**Results for crystals that contain oxygen: volume per atom and band gap**

For 12 crystals that contain oxygen, the volume per atom and band gap were calculated with PBE, using SIESTA. The values are collected below.

```
crystal    structure  volume per atom (Å³)  band gap (eV)
CsGaSO          Pmm2                24.361           0.00
La2PtO4       I4/mmm                15.370           0.00
MgO            Pm-3n                15.226           2.86
MgCd2SnO4       Pmm2                16.727           1.00
BaSrHf2O6      I-42m                14.451           3.79
Ba2TiPbO6     P4/mmm                15.004           0.00
TaNb2WO8         P-1                11.818           0.00
NaLiO2        P4/mmm                11.559           0.00
InBO3           R-3c                10.977           2.51
BaSrIn2O5         Cm                17.044           0.98
CaTi2O4         Cmcm                10.962           0.00
MgCdCo2O4         Pm                13.201           0.00
```

The volumes per atom do not follow the band gaps in any clear way in these data. The largest volume per atom in the set belongs to CsGaSO at 24.361 Å³, the smallest to CaTi2O4 at 10.962 Å³.